### Calculated density of states near the Fermi level and Fermi velocity for crystals that contain tungsten

For 10 crystals that contain tungsten, the density of states near the Fermi level and Fermi velocity were calculated with LDA, using ABINIT 10.8.3. The results are collected in the table that follows. The geometries were not optimised in these calculations but taken from an earlier relaxation with PBEsol. Mean atomic masses follow from the chemical formulas and are therefore not computed quantities.

```
crystal  structure  mean atomic mass (u)  DOS within 0.2 eV of the Fermi level (states/eV per atom)  mean Fermi velocity (×10⁵ m/s)
TaWMo2     Heusler                   139                                                      0.462                             7.3
TaWMo2        Cmm2                   139                                                      0.448                             7.1
TaVRuW       F-43m                   129                                                      0.619                             3.0
TiTaRuW      F-43m                   128                                                      0.548                             4.7
W2SiGe       P-6m2                   117                                                      0.327                             4.5
W2SiC        P-6m2                   102                                                      0.324                             4.9
W2SiB        P-6m2                   102                                                      0.594                             3.8
WMoN2         P3m1                    77                                                      0.647                             3.7
ZrWC2        P-6m2                    75                                                      0.642                             3.1
VWN2         P-3m1                    66                                                      0.486                             5.0
```

Crystals with a higher Fermi velocity tend, on the whole, to have a lower density of states near the Fermi level. The trend fails for TaWMo2 (Heusler) against W2SiC: TaWMo2 (Heusler) leads in Fermi velocity (7.3 ×10⁵ m/s against 4.9 ×10⁵ m/s), but its density of states near the Fermi level is higher (0.462 states/eV per atom against 0.324 states/eV per atom). The 3 crystals that contain silicon have a mean density of states near the Fermi level of 0.415 states/eV per atom, the others one of 0.550 states/eV per atom.